The table lists the bulk modulus and phonon-limited resistivity at 300 K of 9 crystals that contain palladium, calculated with PBEsol in the unnamed code.

| crystal | structure | bulk modulus (GPa) | resistivity from phonons at 300 K (μΩ cm) |
|---|---|---|---|
| Pd5Mo | P-62m | 230.0 | 46 |
| TiPd7 | Fm-3m | 204.6 | 18 |
| AlPd7 | Fm-3m | 199.2 | 14 |
| Ni2Pd2SiGe | P4mm | 196.2 | 11 |
| PdPtSiGe | Pmn2_1 | 166.3 | 22 |
| ScPdSi | P-62m | 145.2 | 35 |
| Zr3Al3Cu2Pd | P-62m | 138.2 | 52 |
| In3NiPd | P3m1 | 110.2 | 8 |
| AuPdSn4 | P4/mmm | 85.7 | 16 |

The phonon-limited resistivity at 300 K and the bulk modulus do not appear to be related in any consistent way here.